### Band gap and mean nearest-neighbour distance for a set of crystals of three elements

This table summarizes calculated values of band gap and mean nearest-neighbour distance for 10 crystals of three elements. Each value comes from rev-vdW-DF2, as implemented in VASP 6.6.1.

| crystal | structure | band gap (eV) | mean nearest-neighbour distance (Å) |
|---|---|---|---|
| CdPbI4 | P2/m | 1.97 | 3.0732 |
| SiSn2S4 | P2_1/c | 1.82 | 2.3035 |
| W2SeS3 | P2/m | 0.89 | 2.4352 |
| WMo2S6 | P3m1 | 0.87 | 2.4118 |
| PdGeO3 | C2/m | 0.58 | 1.8466 |
| Sn2TeSe3 | P3m1 | 0.00 | 2.8420 |
| NiBN2 | P-6m2 | 0.00 | 1.6386 |
| NbW3Se8 | Imm2 | 0.00 | 2.5526 |
| TaPt2Te6 | C2/m | 0.00 | 2.7327 |
| ReMoSe4 | R3m | 0.00 | 2.5362 |

The mean nearest-neighbour distance does not follow the band gap in any recognizable way across these crystals.